## Computed maximum gap near the Fermi level and maximum shift of a host atom across point defects in crystals that contain platinum

For this screening we calculated the maximum gap near the Fermi level and maximum shift of a host atom of 10 point defects in crystals that contain platinum using PBEsol as implemented in GPAW 26.7.0, and the results are collected in the table.

```
crystal      crystal structure                                     defect  max. gap near the Fermi level (eV)  max. shift of a host atom (Å)
PdPtS4                       –  S-on-Pd antisite, sheet, cell of 36 atoms                               0.699                           0.06
Cs2PtF6                  Fm-3m               Pt vacancy, cell of 35 atoms                               1.696                           1.53
PtSeS                        –        Se vacancy, sheet, cell of 35 atoms                               0.875                           0.13
Cs2PtI6                  Fm-3m               Pt vacancy, cell of 35 atoms                               0.411                           0.42
NiPtF6                     R-3        Pt-on-Ni antisite, cell of 32 atoms                               0.667                           0.13
PtP2                      Pa-3               Pt vacancy, cell of 23 atoms                               0.248                           0.10
Ti4PdPt3Ge4              P-43m               Pt vacancy, cell of 23 atoms                               0.500                           0.21
ZrPtSi            half-Heusler          Li interstitial, cell of 25 atoms                               1.342                           0.07
K2PtF6                   P-3m1                K vacancy, cell of 26 atoms                               2.643                           0.16
PtSnSeS3                  Ima2         S-on-Pt antisite, cell of 24 atoms                               0.439                           0.10
```

The largest maximum shift of a host atom belongs to the Pt vacancy in Cs2PtF6 and the smallest maximum shift of a host atom to the S-on-Pd antisite in PdPtS4, with 1.53 Å and 0.06 Å respectively. Across this set, knowing the maximum shift of a host atom of a crystal says little about its maximum gap near the Fermi level. Averaged over the 3 crystals that contain fluorine, the maximum shift of a host atom is 0.61 Å. For the others it is 0.16 Å.